### Table of density, mean nearest-neighbour distance and lattice parameter c for crystals of space group C222 that contain arsenic

Here are 10 crystals of space group C222 that contain arsenic with their density, mean nearest-neighbour distance and lattice parameter c, calculated with PBEsol using GPAW 26.7.0.

```
crystal      density (g/cm³)  mean nearest-neighbour distance (Å)  c (Å)
Al3AsP2                  2.8                                 2.39   5.54
Na2Zn3GeAs4              4.8                                 2.67   5.64
Cs2Zn3GeAs4              5.5                                 2.75   5.79
Ga2InAs3                 5.4                                 2.50   5.83
AlGa3In2As6              5.2                                 2.49   5.83
AlIn2As3                 5.1                                 2.52   5.94
In3As2P                  5.4                                 2.58   6.01
V3Si4As2                 5.8                                 2.48   6.45
Nb3Si4As2                6.7                                 2.57   6.68
Ta3Si4As2                9.9                                 2.57   6.69
```

On the whole, the lattice parameter c rises with the density in this table. Against this, Cs2Zn3GeAs4 has a higher density than AlIn2As3 (5.5 g/cm³ against 5.1 g/cm³), while its lattice parameter c is smaller: 5.79 Å against 5.94 Å. These results don't settle which of the crystals can be made. A few of them exist only on paper.